### Maximum gap near the Fermi level and change in volume per atom for sulfur-doped crystals

10 sulfur-doped crystals, maximum gap near the Fermi level and change in volume per atom. All values calculated with PBEsol in Quantum ESPRESSO.

| crystal | crystal structure | defect | max. gap near the Fermi level (eV) | change in volume (%) |
|---|---|---|---|---|
| B5As2P3 | Imm2 | S-doped, cell of 30 atoms | 0.8 | -0.12 |
| PbBrF | P4/nmm | S-doped, cell of 24 atoms | 2.0 | -0.86 |
| KCl | rock salt | S-doped, cell of 32 atoms | 4.0 | 0.51 |
| GaIn3P4 | P-43m | S-doped, cell of 32 atoms | 0.6 | 0.98 |
| Sc3InN4 | R-3m | S-doped, cell of 32 atoms | 0.5 | 3.18 |
| AlInP2 | P3m1 | S-doped, cell of 36 atoms | 1.2 | 0.18 |
| CaTiO3 | Pnma | S-doped, cell of 40 atoms | 2.0 | 3.90 |
| GaInN2 | P3m1 | S-doped, +1% biaxial strain in the (0001) plane, cell of 36 atoms | 0.2 | 2.19 |
| Mg2AsCl | P3m1 | S-doped, −1.2% biaxial strain in the (0001) plane, cell of 36 atoms | 1.1 | 0.49 |
| NaAgCl2 | P4/mmm | S-doped, cell of 32 atoms | 1.3 | 1.02 |

For these crystals, maximum gap near the Fermi level and change in volume per atom are not related in any evident way. Change in volume per atom ranges from -0.86 % for S-doped PbBrF to 3.90 % for S-doped CaTiO3.